# Results for crystals of space group P-1: volume per atom, longitudinal speed of sound and Debye temperature

Listed below are the volume per atom, longitudinal speed of sound and Debye temperature of 14 crystals of space group P-1, as calculated with SevenNet-0 using SevenNet 0.13.0. The column for the mean atomic mass contains no calculated results, since this quantity is determined by the formula.

| crystal | mean atomic mass (u) | volume per atom (Å³) | longitudinal speed of sound (km/s) | elastic Debye temperature (K) |
|---|---|---|---|---|
| Ta4S5O5 | 68.9 | 23.485 | 3.51 | 202 |
| Na3Y3Se2S4 | 51.8 | 24.093 | 4.49 | 288 |
| K4TeO5 | 36.4 | 17.713 | 4.14 | 295 |
| SrAs2H4O8 | 24.6 | 12.371 | 4.29 | 342 |
| LaLuTa2O8 | 67.0 | 13.022 | 4.96 | 360 |
| VBi2SbO8 | 59.9 | 13.421 | 4.82 | 374 |
| BaGe2O5 | 45.3 | 13.214 | 4.76 | 386 |
| Sr5Sb2PO12 | 45.2 | 13.822 | 5.67 | 421 |
| Sr4Hf3NbO12 | 58.5 | 13.848 | 5.84 | 428 |
| Mg4Zn2CoNiF16 | 27.1 | 11.662 | 5.87 | 449 |
| ZnGe2O5 | 36.3 | 11.088 | 5.47 | 451 |
| KNaGa2O4 | 33.2 | 11.846 | 6.19 | 473 |
| HfSiGePbO8 | 51.2 | 11.109 | 6.38 | 511 |
| YSc6GaN8 | 33.8 | 11.774 | 8.24 | 657 |

Where the Debye temperature is higher, the longitudinal speed of sound is mostly higher too. This trend is not followed by BaGe2O5 and LaLuTa2O8. For BaGe2O5, the Debye temperature is 386 K and the longitudinal speed of sound is 4.76 km/s, while for LaLuTa2O8 they are 360 K and 4.96 km/s. Thus the Debye temperature of BaGe2O5 is higher, but its longitudinal speed of sound is lower. Among the crystals in the table, 11 contain oxygen. Their mean longitudinal speed of sound is 5.09 km/s, while that of the others is 6.20 km/s.